**Values of maximum zone-centre phonon frequency without LO shift, linear thermal expansion coefficient at 300 K and elastic constant C44 for crystals that contain lithium**

Listed are 8 crystals that contain lithium with their maximum zone-centre phonon frequency without LO shift, linear thermal expansion coefficient at 300 K and elastic constant C44, each calculated with PBEsol in Quantum ESPRESSO 7.5.

| crystal | structure | max. phonon at Γ, no LO shift (cm⁻¹) | linear thermal expansion at 300 K (×10⁻⁶/K) | C44 (GPa) |
|---|---|---|---|---|
| LiGa | Fd-3m | 368.1 | 26.4 | 51.25 |
| LiInSe2 | R-3m | 270.8 | 23.6 | 25.11 |
| Li2AlAg | F-43m | 404.7 | 21.0 | 53.09 |
| Li2InAu | F-43m | 358.6 | 20.4 | 44.61 |
| LiZnCu2 | Heusler | 436.6 | 19.6 | 79.85 |
| LiHgP | half-Heusler | 267.4 | 18.0 | 40.55 |
| Li2AlPt | F-43m | 447.2 | 14.3 | 66.27 |
| LiMgN | half-Heusler | 492.1 | 13.2 | 65.29 |

On the whole, the elastic constant C44 rises with the maximum zone-centre phonon frequency without LO shift, though not in every case. The tendency does not hold for LiMgN and LiZnCu2: the maximum zone-centre phonon frequency without LO shift of LiMgN is higher (492.1 cm⁻¹ against 436.6 cm⁻¹), but its elastic constant C44, 65.29 GPa, is lower than that of LiZnCu2, 79.85 GPa. At the extremes of elastic constant C44 stand LiZnCu2 with 79.85 GPa and LiInSe2 with 25.11 GPa.